Band gap and ionisation energy of films that contain germanium

The band gap and ionisation energy listed here for 10 films that contain germanium are calculated values (HSE06@PBE, GPAW). Geometries come from an earlier relaxation with r2SCAN.

```
crystal,crystal structure,film,band gap (eV),ionisation energy (eV)
Si4GeSn(010),Imm2,"6.0 Å, H-capped",1.586,4.454
Si2Ge(010),Imm2,"11.7 Å, H-capped",1.555,4.860
SiGe(11-20),wurtzite,"9.8 Å, H-capped",1.929,4.914
MgGeO3(001),Pnma,5.0 Å,3.929,7.488
Li2GeO3(100),Cmc2_1,14.5 Å,5.648,7.503
Al4GeO8(001),C2/m,15.2 Å,3.942,7.888
ZrGeO4(010),Cmmm,10.0 Å,2.533,8.110
Ge2SnO6(001),C2/c,7.9 Å,2.667,8.541
Al2Ge2O7(001),C2/c,9.1 Å,5.395,9.251
GeO2(001),P4_12_12,14.4 Å,4.113,9.390
```

Crystals with a higher ionisation energy tend to have a larger band gap. Not every pair fits. Although the ionisation energy of Ge2SnO6(001) is higher than that of Li2GeO3(100) (8.541 eV, 7.503 eV), its band gap, 2.667 eV, is smaller than the 5.648 eV of Li2GeO3(100). Of all entries, Li2GeO3(100) reaches the largest band gap, 5.648 eV, while Si2Ge(010) has the smallest band gap, 1.555 eV.